This page collects calculated volume per atom and density for 9 crystals that contain hydrogen. The calculations used SevenNet-0 as implemented in SevenNet.

```
crystal           structure  volume per atom (Å³)  density (g/cm³)
TiHI               P6_3/mmc                  23.8              4.1
KH                rock salt                  23.0              1.5
LaH2               fluorite                  15.0              5.2
LuHS                 P4/nmm                  14.4              8.0
CsMnH3     cubic perovskite                  13.6              4.6
GaH2F                P4/mmm                  11.4              3.3
NaH6SeO6F                R3                   9.1              2.7
LiH               rock salt                   8.0              0.8
VH                rock salt                   7.7              5.6
```

Across the table the density ranges from 0.8 g/cm³ for LiH to 8.0 g/cm³ for LuHS. In this set, the volume per atom does not follow the density in any clear way. Mean atomic mass (u) divided by volume per atom (Å³) gives density once multiplied by 1.6605, which converts the result to g/cm³.